Each row of the table corresponds to one of 10 crystals that contain rhenium and gives its density, mean nearest-neighbour distance and formation energy. The values were calculated with PET-OMat-S using UPET 0.3.1.

| crystal | structure | density (g/cm³) | mean nearest-neighbour distance (Å) | formation energy (eV/atom) |
|---|---|---|---|---|
| Sr2CaReS6 | I4/m | 4.14 | 2.54 | -1.1740 |
| ReTeS | F-43m | 8.79 | 2.51 | -0.4132 |
| YRu2ReSi2 | Cmmm | 9.01 | 2.57 | -0.5023 |
| Pt2Re2SnSb | R3m | 13.82 | 2.64 | 0.6019 |
| NbRe | Cmmm | 14.07 | 2.77 | -0.1453 |
| ZrTi3Re8 | P3m1 | 14.29 | 2.71 | -0.2605 |
| ZrHfTi2Re8 | P3m1 | 15.16 | 2.72 | -0.3067 |
| RuRe3 | P2_1/m | 18.52 | 2.70 | 0.0588 |
| ReW4 | R-3m | 19.18 | 2.74 | 0.0310 |
| ReW3 | Immm | 19.26 | 2.73 | 0.0408 |

The density ranges from 4.14 g/cm³ for Sr2CaReS6 up to 19.26 g/cm³ for ReW3. The densities and mean nearest-neighbour distances in the table broadly rise together, so that a crystal with a higher density usually also has a larger mean nearest-neighbour distance. Set against NbRe, RuRe3 breaks the pattern: with 18.52 g/cm³ its density is higher than the 14.07 g/cm³ of NbRe, but with 2.70 Å its mean nearest-neighbour distance is smaller than the 2.77 Å of NbRe.